Using GPAW 26.7.0 and PBEsol, I worked out the density of states near the Fermi level and work function of 10 films with (0001) faces. The results are gathered in the table. The structures themselves come from an earlier relaxation with PBE.

| crystal | crystal structure | film | DOS within 0.2 eV of the Fermi level (states/eV per atom) | work function (eV) |
|---|---|---|---|---|
| Ti(0001) | hcp | 18.6 Å | 1.41 | 4.464 |
| Ti2O3(0001) | R-3c | 7.0 Å | 1.25 | 3.127 |
| Co2Ir(0001) | – | 12 Å, Ir at the surface | 1.02 | 5.539 |
| Fe3Co2(0001) | – | 8 Å, Co at the surface | 0.91 | 3.683 |
| CoCu2(0001) | P-3m1 | 12.7 Å | 0.90 | 4.991 |
| VSi2(0001) | P6_222 | 12.7 Å | 0.84 | 4.230 |
| In3Ag3Au2(0001) | – | 10 Å, In at the surface | 0.31 | 4.187 |
| AlCo2Si2(0001) | P-3m1 | 18.5 Å | 0.28 | 4.959 |
| Ga3Ni2(0001) | P-3m1 | 14.8 Å | 0.28 | 4.527 |
| Zn(0001) | hcp | 12.4 Å | 0.23 | 4.236 |

Knowing the work function of a crystal in this table does not help much in guessing its density of states near the Fermi level.